Here are 7 films that contain iron, with their work function and net spin moment per atom as calculated with rVV10 using VASP. The atoms sit where a prior relaxation with PBE placed them.

| crystal | crystal structure | film | work function (eV) | net moment per atom (μB) |
|---|---|---|---|---|
| Fe3Co(010) | – | 8 Å, Co at the surface | 5.1 | 2.37 |
| FeNi(110) | P4/mmm | 10.7 Å | 4.8 | 1.62 |
| Mn2FeGe(100) | Ama2 | 8.3 Å | 4.8 | 1.40 |
| Fe6CoPd(010) | – | 8 Å, Pd at the surface | 5.1 | 2.18 |
| FeSb2(001) | – | 8 Å, Fe at the surface | 4.5 | 0.51 |
| Fe3Ni2Sb10(001) | – | 8 Å, Ni at the surface | 4.6 | 0.22 |
| AlFeCo2(110) | P4/mmm | 8.1 Å | 5.0 | 1.22 |

Where the net spin moment per atom is larger, the work function is mostly larger too. Not every pair fits. With a net spin moment per atom of 1.62 μB, FeNi(110) is ahead of AlFeCo2(110) at 1.22 μB, but its work function of 4.8 eV is smaller than the 5.0 eV of AlFeCo2(110). Fe3Co(010) tops the list for net spin moment per atom with 2.37 μB, while Fe3Ni2Sb10(001) comes last with 0.22 μB.